We calculated the layer spacing and mean nearest-neighbour distance of 7 sheets that contain indium with CHGNet 0.3.0+D3(BJ) in the chgnet package. The table collects the results.

| crystal | form | layer spacing (Å) | mean nearest-neighbour distance (Å) |
|---|---|---|---|
| InSe | 2 layers | 8.44 | 2.670 |
| InS | 3 layers | 8.09 | 2.544 |
| GaInSeS | turned 180°, Se over Ga | 8.15 | 2.498 |
| GaInSe2 | 2 layers | 8.22 | 2.478 |
| GaIn3Se4 | 2 layers | 8.18 | 2.573 |
| GaInS2 | 3 layers | 8.03 | 2.448 |
| MgIn2Se4 | 2 layers | 13.50 | 2.593 |

The crystals with a larger layer spacing mostly also have a larger mean nearest-neighbour distance. GaInSe2 runs against this tendency: its layer spacing is larger than that of InS (8.22 Å vs. 8.09 Å), but its mean nearest-neighbour distance is smaller (2.478 Å vs. 2.544 Å). Of all entries, MgIn2Se4 has the largest layer spacing and GaInS2 the smallest layer spacing, with 13.50 Å and 8.03 Å.